Using VASP with PBEsol, I calculated the density, mean nearest-neighbour distance and density of states near the Fermi level of 12 crystals that contain niobium, and these are the values. The mean atomic mass is taken from the formula and is not an output of the calculations.

| crystal | mean atomic mass (u) | density (g/cm³) | mean nearest-neighbour distance (Å) | DOS within 0.2 eV of the Fermi level (states/eV per atom) |
|---|---|---|---|---|
| NbW3 (Ama2) | 161.11 | 16.4 | 2.600 | 0.6 |
| TaNbW2 (Cmm2) | 160.38 | 16.1 | 2.732 | 0.6 |
| NbW (Cmme) | 138.37 | 13.9 | 2.734 | 0.6 |
| Ta3Nb3In2 (Pmm2) | 131.40 | 12.0 | 2.678 | 1.5 |
| Nb3AlPtMo3 (R3) | 98.58 | 10.3 | 2.575 | 1.2 |
| TaNb3N4 (C2/m) | 64.46 | 10.2 | 2.149 | 0.4 |
| NbFeB (P-62m) | 53.19 | 8.3 | 2.254 | 0.7 |
| TiNbAl5Mo (P4/mmm) | 46.45 | 4.9 | 2.755 | 0.6 |
| BaCaNb2O6 (Amm2) | 45.92 | 5.8 | 2.133 | 0.3 |
| Sr2ZrNbO6 (I4/m) | 45.54 | 5.7 | 2.143 | 0.2 |
| Sr2ZrNbO6 (P4/m) | 45.54 | 5.7 | 2.146 | 0.3 |
| NbCr2MoN4 (P3m1) | 43.61 | 8.0 | 2.072 | 0.5 |

At the top of the range in density is NbW3 with 16.4 g/cm³, at the bottom TiNbAl5Mo with 4.9 g/cm³. Broadly, the mean atomic mass rises with the density across the table, though not in every case. NbCr2MoN4 and TiNbAl5Mo go against this. NbCr2MoN4 has the higher density of the two (8.0 g/cm³ against 4.9 g/cm³), but its mean atomic mass of 43.61 u is lower than the 46.45 u of TiNbAl5Mo. I find TiNbAl5Mo less dense than NbCr2MoN4, although its atoms are heavier. The explanation is the volume per atom, which is 15.6 Å³ for TiNbAl5Mo and 9.1 Å³ for NbCr2MoN4.